Table of change in volume per atom and substitution energy for point defects in crystals that contain germanium

This table contains calculated change in volume per atom and substitution energy for 8 point defects in crystals that contain germanium. Method: r2SCAN. Program: VASP 6.6.1.

| crystal | crystal structure | defect | change in volume (%) | substitution energy (eV) |
|---|---|---|---|---|
| SiGe2C3 | Cm | Sb-doped, cell of 36 atoms | 1.88 | 2.337 |
| TaGe2B | P3m1 | Ga-doped, cell of 36 atoms | 0.00 | 0.163 |
| Si3Ge4Sn | Cm | Bi-doped, cell of 32 atoms | 2.50 | 1.459 |
| Ti4Si3Ge | Fmmm | Ni-doped, cell of 32 atoms | -1.57 | -0.501 |
| Hf2Ge | I4/mcm | In-doped, cell of 24 atoms | 2.01 | 2.045 |
| Si4Ge | Cm | Al-doped, cell of 30 atoms | 0.84 | 0.788 |
| Zn2SiGeP4 | I-4 | Sn-doped, cell of 32 atoms | 2.31 | 0.780 |
| Zn4GeSnO8 | F-43m | Al-doped, cell of 28 atoms | -0.41 | -2.787 |

Across the table, the change in volume per atom ranges from -1.57 % for Ni-doped Ti4Si3Ge to 2.50 % for Bi-doped Si3Ge4Sn. Crystals with a larger change in volume per atom tend to have a higher substitution energy. The tendency does not hold in every case. Compare Bi-doped Si3Ge4Sn and Sb-doped SiGe2C3: the former has the larger change in volume per atom (2.50 % against 1.88 %), but its substitution energy is lower (1.459 eV against 2.337 eV). The defects are neutral. Their energies refer to atoms exchanged with the pure elements.